Quantum ESPRESSO was used to calculate minimum direct gap, longitudinal speed of sound and shear modulus at the PBE level for 6 crystals of space group P-43m, and the table reports the values obtained.

| crystal | minimum direct gap (eV) | longitudinal speed of sound (km/s) | shear modulus (GPa) |
|---|---|---|---|
| LiBF4 | 8.94 | 4.911 | 16 |
| SiC7 | 2.91 | 15.254 | 338 |
| Sc3GaN4 | 1.95 | 7.204 | 47 |
| Zn4TeSe3 | 0.94 | 4.087 | 25 |
| GaIn3P4 | 0.62 | 4.956 | 35 |
| Hf3TiO8 | 3.49 | 5.695 | 53 |

- On the whole, longitudinal speed of sound follows shear modulus. Entries with a higher shear modulus mostly show a higher longitudinal speed of sound.
- Compare Zn4TeSe3 (shear modulus 25 GPa, longitudinal speed of sound 4.087 km/s) with LiBF4 (shear modulus 16 GPa, longitudinal speed of sound 4.911 km/s). Here the crystal with the higher shear modulus has the lower longitudinal speed of sound.
- The largest value of longitudinal speed of sound is found for SiC7, the smallest for Zn4TeSe3. The two values are 15.254 km/s and 4.087 km/s.